### Calculated minimum direct gaps of crystals of space group C2/m

Calculations with r2SCAN+rVV10, performed in VASP 6.6.1, provide the minimum direct gaps of 16 crystals of space group C2/m, which are shown in the table. The atomic positions and cell shapes were optimized in advance with another method, PBE+D3(BJ). The mean atomic mass is not a result of the calculations. It follows directly from the chemical formula.

\begin{tabular}{lrr}
\hline
crystal & mean atomic mass (u) & minimum direct gap (eV) \\
\hline
YI3 & 117.40 & 2.88 \\
GeSnSe4 & 84.54 & 0.47 \\
LiGaCl4 & 36.41 & 3.71 \\
YBr3 & 82.15 & 4.12 \\
AgPH2O2 & 28.81 & 2.97 \\
As2Te3 & 106.53 & 0.56 \\
ScAuBr4 & 93.59 & 1.01 \\
Mg2ZnCl6 & 36.30 & 5.47 \\
Mg2BrCl3 & 39.14 & 5.92 \\
Sb2S3 & 67.94 & 1.11 \\
Sb2As2Te3S3 & 87.23 & 0.30 \\
Sn2Se3S & 84.40 & 0.85 \\
WMoS4 & 68.01 & 1.69 \\
YCl3 & 48.81 & 5.15 \\
ZrHfS4 & 66.33 & 1.02 \\
Sc2Sb2Te3S3 & 81.24 & 0.48 \\
\hline
\end{tabular}

The values of minimum direct gap span the interval between Sb2As2Te3S3, at 0.30 eV, and Mg2BrCl3, at 5.92 eV. Crystals with a higher mean atomic mass tend to have a smaller minimum direct gap, although the relation is not strict.

The comparison of YI3 with Sc2Sb2Te3S3 runs against this pattern. Although YI3 has a higher mean atomic mass (117.40 u versus 81.24 u), its minimum direct gap of 2.88 eV is larger than that of Sc2Sb2Te3S3 (0.48 eV). YBr3 also departs from the tendency. Its mean atomic mass of 82.15 u is higher than the 66.33 u of ZrHfS4, yet its minimum direct gap, 4.12 eV, is larger than that of ZrHfS4, which is 1.02 eV. The minimum direct gap decreases steadily along the series YCl3 5.15 eV, YBr3 4.12 eV, YI3 2.88 eV, in which one element is replaced by the next one down its group. Although YBr3 and Sc2Sb2Te3S3 are almost equal in mean atomic mass, at 82.15 u and 81.24 u, their minimum direct gap differs markedly: 4.12 eV against 0.48 eV.